**Exercise on carbon-doped crystals that contain nitrogen: substitution energy and change in volume per atom**

The table below lists the substitution energy and change in volume per atom of 15 carbon-doped crystals that contain nitrogen, all calculated with LDA in VASP 6.6.1.

<table>
<tr><th>crystal</th><th>crystal structure</th><th>defect</th><th>substitution energy (eV)</th><th>change in volume (%)</th></tr>
<tr><td>B2PN</td><td>R3m</td><td>C-doped, cell of 28 atoms</td><td>−0.92</td><td>−5.0</td></tr>
<tr><td>HfTaN2</td><td>P-6m2</td><td>C-doped, cell of 36 atoms</td><td>1.97</td><td>0.3</td></tr>
<tr><td>AlInSbN</td><td>R3m</td><td>C-doped, cell of 28 atoms</td><td>1.99</td><td>−0.3</td></tr>
<tr><td>TaNbN2</td><td>Pmm2</td><td>C-doped, cell of 32 atoms</td><td>2.31</td><td>0.3</td></tr>
<tr><td>TaNbVN3</td><td>P3m1</td><td>C-doped, cell of 24 atoms</td><td>2.39</td><td>0.4</td></tr>
<tr><td>Ga2PN</td><td>P-4m2</td><td>C-doped, cell of 32 atoms</td><td>2.42</td><td>0.1</td></tr>
<tr><td>Ge2SiN4</td><td>Pm</td><td>C-doped, cell of 28 atoms</td><td>3.64</td><td>1.2</td></tr>
<tr><td>InN</td><td>wurtzite</td><td>C-doped, cell of 36 atoms</td><td>3.65</td><td>0.4</td></tr>
<tr><td>GaInN2</td><td>P3m1</td><td>C-doped, +0.75% biaxial strain in the (0001) plane, cell of 36 atoms</td><td>3.89</td><td>0.6</td></tr>
<tr><td>Si9Ge3N16</td><td>P1</td><td>C-doped, cell of 28 atoms</td><td>4.31</td><td>1.5</td></tr>
<tr><td>ScAlInN3</td><td>P3m1</td><td>C-doped, cell of 24 atoms</td><td>4.44</td><td>1.1</td></tr>
<tr><td>AlB5N6</td><td>Cm</td><td>C-doped, cell of 48 atoms</td><td>4.58</td><td>0.5</td></tr>
<tr><td>YSc2AlN4</td><td>Pmmm</td><td>C-doped, cell of 32 atoms</td><td>4.60</td><td>0.7</td></tr>
<tr><td>BN</td><td>wurtzite</td><td>C-doped, cell of 36 atoms</td><td>5.12</td><td>0.8</td></tr>
<tr><td>AlN</td><td>wurtzite</td><td>C-doped, cell of 36 atoms</td><td>5.65</td><td>1.0</td></tr>
</table>

The change in volume per atom is largest for C-doped Si9Ge3N16, at 1.5 %, and smallest for C-doped B2PN, at −5.0 %. Compare the change in volume per atom with the substitution energy: where one is larger, the other is usually higher too.

C-doped Ge2SiN4 and C-doped AlB5N6 go against this. The change in volume per atom is larger for C-doped Ge2SiN4 (1.2 %) than for C-doped AlB5N6 (0.5 %), whereas the substitution energy of C-doped Ge2SiN4, 3.64 eV, is lower than that of C-doped AlB5N6, 4.58 eV. Among the crystals that contain boron, 3 in number, the change in volume per atom averages −1.2 %. The other crystals average 0.6 %.